### Crystals of two elements: minimum optical phonon frequency, density of states near the Fermi level, basal-plane product of resistivity and mean free path and volume per atom

This table covers 7 crystals of two elements. It gives their minimum optical phonon frequency, density of states near the Fermi level, basal-plane product of resistivity and mean free path and volume per atom, calculated with r2SCAN. The program was the unnamed code.

```
crystal  structure  min. optical phonon at Γ (cm⁻¹)  DOS within 0.2 eV of the Fermi level (states/eV per atom)  basal-plane product of resistivity and mean free path (×10⁻¹⁶ Ω m²)  volume per atom (Å³)
InAg       WC type                             71.5                                                       0.26                                                               11.332                20.608
RuMo2       I4/mmm                            101.4                                                       1.14                                                                4.516                15.149
Hf2Pd       I4/mmm                            112.2                                                       0.59                                                               12.060                19.269
Ta2B     CdI2 type                            122.9                                                       0.69                                                                7.958                14.512
SrSi2         R-3m                            129.2                                                       0.17                                                               65.590                24.911
WMo2        I4/mmm                            161.3                                                       0.51                                                                7.344                15.723
TaMo2        P-3m1                            166.2                                                       0.48                                                                8.361                16.308
```

In most cases a larger basal-plane product of resistivity and mean free path goes with a larger volume per atom. This is a tendency, not a law. An exception: Hf2Pd has a larger basal-plane product of resistivity and mean free path than InAg (12.060 ×10⁻¹⁶ Ω m² against 11.332 ×10⁻¹⁶ Ω m²). Its volume per atom is smaller all the same (19.269 Å³ against 20.608 Å³). SrSi2 has the largest basal-plane product of resistivity and mean free path in the table, 65.590 ×10⁻¹⁶ Ω m². RuMo2 has the smallest basal-plane product of resistivity and mean free path, 4.516 ×10⁻¹⁶ Ω m².